## Table of band gap, mean nearest-neighbour distance and density for crystals of space group C2

For 11 crystals of space group C2, the band gap, mean nearest-neighbour distance and density given below were calculated with PBE using VASP 6.6.1. The mean atomic mass is not a calculated result but follows from the chemical formula. With PBE, calculated band gaps usually come out smaller than measured ones.

```
crystal,band gap (eV),mean atomic mass (u),mean nearest-neighbour distance (Å),density (g/cm³)
MgHfSi2O7,4.8,33.7,1.717,4.8
YInSi2O7,3.5,33.8,1.747,4.4
SiGeSn2O8,2.6,38.8,1.748,3.7
CdGe2SnO7,1.7,44.4,1.838,5.5
ZrTiSi3Ge,0.0,49.3,2.632,5.1
LaYTa2O8,4.0,59.8,1.987,7.5
ZrNbSi2Ge2,0.0,64.3,2.656,6.4
AlInTeS,0.5,75.4,2.587,4.2
ZrTa2Si4Ge2,0.0,79.0,2.648,8.3
LaTa2AlSe8,0.2,96.6,2.529,6.0
Ta3NbAs3P,0.0,111.4,2.585,10.7
```

In most cases the density is higher where the mean atomic mass is higher. Although the mean atomic mass of AlInTeS is higher than that of CdGe2SnO7 (75.4 u against 44.4 u), its density is lower (4.2 g/cm³ against 5.5 g/cm³).

That AlInTeS is less dense than CdGe2SnO7 while having heavier atoms follows from its volume per atom, 29.97 Å³ against 13.44 Å³. Ta3NbAs3P has the highest density in the table, at 10.7 g/cm³, and SiGeSn2O8 the lowest, at 3.7 g/cm³.